Computed mean nearest-neighbour distance and surface energy for films with (100) faces

We calculated the mean nearest-neighbour distance and surface energy of 12 films with (100) faces with PET-OMat-S, running the calculations in UPET. The table gathers the results.

| crystal | crystal structure | film | mean nearest-neighbour distance (Å) | surface energy (J/m²) |
|---|---|---|---|---|
| CeNi2SiGe(100) | I4mm | 6.1 Å | 2.42 | 1.4 |
| Nb2Mo3(100) | C2/m | 19.4 Å | 2.68 | 2.5 |
| ZnSiN2(100) | Pna2_1 | 10.6 Å | 1.77 | 1.8 |
| Ta8Pt(100) | I4/mmm | 14.4 Å | 2.80 | 3.0 |
| NiSi(100) | Pnma | 10.4 Å | 2.29 | 2.0 |
| LaSi2(100) | I4_1/amd | 8.7 Å | 2.60 | 0.9 |
| AlB2N3(100) | I-4m2 | 8.2 Å | 1.59 | 1.9 |
| Ga2In3(100) | I4/mmm | 3.4 Å | 2.98 | 0.5 |
| ZrHfO4(100) | Pmmn | 3.6 Å | 1.99 | 0.8 |
| Sr2ZrSnO6(100) | P4/mbm | 11.6 Å | 2.14 | 1.0 |
| SnSb(100) | I-4m2 | 9.1 Å | 3.04 | 0.3 |
| CuSe2(100) | Pnnm | 7.6 Å | 2.38 | 0.4 |

Scanning the surface energy column, you will find the largest value for Ta8Pt(100), at 3.0 J/m², and the smallest for SnSb(100), at 0.3 J/m². The mean nearest-neighbour distance and the surface energy do not follow each other in any clear way across these crystals.